This table covers 19 point defects in crystals that contain carbon. Its columns hold the change in volume per atom and distance to the site's neighbours, which we obtain from PET-OMat-S+D3(BJ) calculations in UPET.

| crystal | crystal structure | defect | change in volume (%) | mean distance to neighbours (Å) |
|---|---|---|---|---|
| Si7SnC8 | Cm | In-doped, cell of 32 atoms | 3.16 | 2.1393 |
| K2PtC2 | P-3m1 | 8.33% B | 1.31 | 1.3910 |
| Si3SnC4 | R3m | Ge-doped, cell of 32 atoms | −2.08 | 1.9538 |
| ZrSiC2 | P3m1 | 8.33% Nb | −0.57 | 2.0524 |
| SiC | P6_3mc | 25% Ag | 8.57 | 2.1632 |
| SnC | P6_3mc | 25% V, +0.8% biaxial strain in the (0001) plane | −5.27 | 2.0609 |
| Si4SnC5 | I-4m2 | 10% B | 1.75 | 2.0667 |
| VAlC2 | P6_3mc | Pb-doped, cell of 32 atoms | 2.83 | 2.2188 |
| GeC7 | P-43m | Sn-doped, cell of 64 atoms | 1.45 | 1.9353 |
| LaCO | C2/m | Gd-doped, cell of 24 atoms | −1.79 | 2.3371 |
| SiCO4 | P2_1 | Al-doped, cell of 24 atoms | 14.85 | 1.7485 |
| Si5SnC6 | P3m1 | Ga-doped, cell of 48 atoms | 0.76 | 2.0057 |
| NaAlH2CO5 | Imma | N-doped, cell of 40 atoms | 0.54 | 1.2990 |
| C | I4_1/amd | 1.85% B, −1% biaxial strain in the (001) plane | 0.28 | 1.5689 |
| K2CaC2O6 | R-3m | Sr-doped, cell of 44 atoms | −2.30 | 2.7264 |
| HfSiC2 | P3m1 | Ga-doped, cell of 36 atoms | 1.05 | 2.1066 |
| Si5PbC6 | P3m1 | 16.7% N | 4.86 | 1.8451 |
| Si3C5 | P-43m | N-doped, cell of 32 atoms | −3.45 | 1.6264 |
| Mg2C | antifluorite | Ge-doped, cell of 48 atoms | −0.57 | 2.1826 |

Al-doped SiCO4 has the largest change in volume per atom in the table, 14.85 %, and SnC with 25% V has the smallest change in volume per atom, −5.27 %. Across the table, the change in volume per atom and the distance to the site's neighbours vary without a clear pattern between them.